The table holds calculated band gaps for 16 crystals that contain oxygen. The method was PBEsol, and the program was GPAW. The structures used here come from an earlier relaxation with PBE. Unlike the other values, the mean atomic mass follows directly from the formula.

| crystal | band gap (eV) | mean atomic mass (u) |
|---|---|---|
| Ba2HfTiO6 (Pmm2) | 2.341 | 60 |
| Ba2ZrO4 (I4/mmm) | 3.023 | 61 |
| Ag2HgO2 (I4/mmm) | 0.000 | 90 |
| ZnCdO2 (P-4m2) | 0.000 | 52 |
| MoO2 (P4_2/mnm) | 0.000 | 43 |
| KScTi2O6 (P4/mmm) | 1.350 | 28 |
| Si2SnO6 (C2) | 3.184 | 30 |
| TiAg2WO6 (R3) | 1.709 | 54 |
| LuTaO4 (P2/c) | 4.216 | 70 |
| MoSnO4F2 (Pmmm) | 0.000 | 40 |
| HfTiO4 (P-42_1m) | 2.169 | 48 |
| VIr3O8 (Cmmm) | 0.000 | 63 |
| TaInO4 (Cmmm) | 2.340 | 60 |
| Ba2TaPO6 (Fm-3m) | 1.872 | 58 |
| TaIrO4 (Cmmm) | 0.000 | 73 |
| CaHfO3 (cubic perovskite) | 3.581 | 53 |

There is no clear connection between the band gap and the mean atomic mass in these data. On average, the band gap is 2.697 eV for the crystals that contain hafnium, of which there are 3. It is 1.361 eV for the rest.

Whether all of these crystals can be made is not shown by calculations of this kind. Some exist only on paper.